For 14 crystals that contain lutetium we ran PBEsol calculations in VASP. The table shows the resulting formation energy and minimum direct gap.

```
crystal    structure  formation energy (eV/atom)  minimum direct gap (eV)
LuYO2F2          R3m                     -4.0021                    5.123
LiLuF4          P2/c                     -3.7056                    6.856
La5LuO9           R3                     -3.5103                    3.912
LaLuAl2O6     P4/nbm                     -3.4165                    3.440
LuAlO3          Imma                     -3.3738                    4.468
LaLuSi2O7         C2                     -3.2886                    4.648
Ba3Lu2O6      I4/mmm                     -3.1049                    2.537
Lu2AlGaO6       C2/m                     -3.0827                    3.781
LuV4AgO12        P-1                     -2.4338                    1.479
LuCl3         P6_3/m                     -2.2308                    3.752
LuBiO4        I4_1/a                     -2.0845                    0.630
Lu3GeN3O2       Fmm2                     -1.9145                    2.578
RbLuTe2       I4/mcm                     -1.1066                    1.632
LuMgCuAs2       P3m1                     -0.7643                    1.141
```

LiLuF4 comes out on top in minimum direct gap, at 6.856 eV, while LuBiO4 sits at the bottom with 0.630 eV. If you compare pairs of crystals, the one with the larger minimum direct gap mostly has the lower formation energy. Compare LuCl3 with Ba3Lu2O6: LuCl3 has a larger minimum direct gap (3.752 eV versus 2.537 eV), and still its formation energy of -2.2308 eV/atom is higher than the -3.1049 eV/atom of Ba3Lu2O6.